Below are the electron affinity, ionisation energy and band gap of 6 films that contain aluminium. We calculated them with PBE+D3, using GPAW 26.7.0. Before these calculations, each crystal structure had been relaxed with LDA.

| crystal | crystal structure | film | electron affinity (eV) | ionisation energy (eV) | band gap (eV) |
|---|---|---|---|---|---|
| AlGaO3(001) | C2/m | 5.5 Å | 4.938 | 7.1 | 2.11 |
| Al3AsP2(100) | Imm2 | 7.8 Å | 4.339 | 5.6 | 1.29 |
| Al2Ga2In2As5P(11-20) | – | 8 Å, P at the surface | 4.031 | 5.2 | 1.13 |
| AlGaInAs3(11-20) | – | 8 Å, As at the surface | 3.990 | 5.1 | 1.08 |
| Al2Ga2In2SbAs5(11-20) | – | 8 Å, Sb at the surface | 3.953 | 4.9 | 0.99 |
| Al2Ga2In2As5N(11-20) | – | 8 Å, N at the surface | 4.078 | 5.0 | 0.96 |

The largest electron affinity belongs to AlGaO3(001), with 4.938 eV. The smallest electron affinity belongs to Al2Ga2In2SbAs5(11-20), with 3.953 eV. On the whole, a crystal with a higher ionisation energy also has a larger electron affinity. This is a tendency, not a law. Al2Ga2In2As5P(11-20) and Al2Ga2In2As5N(11-20) break the pattern. With 5.2 eV against 5.0 eV, Al2Ga2In2As5P(11-20) has the higher ionisation energy. Its electron affinity of 4.031 eV is smaller than the 4.078 eV of Al2Ga2In2As5N(11-20).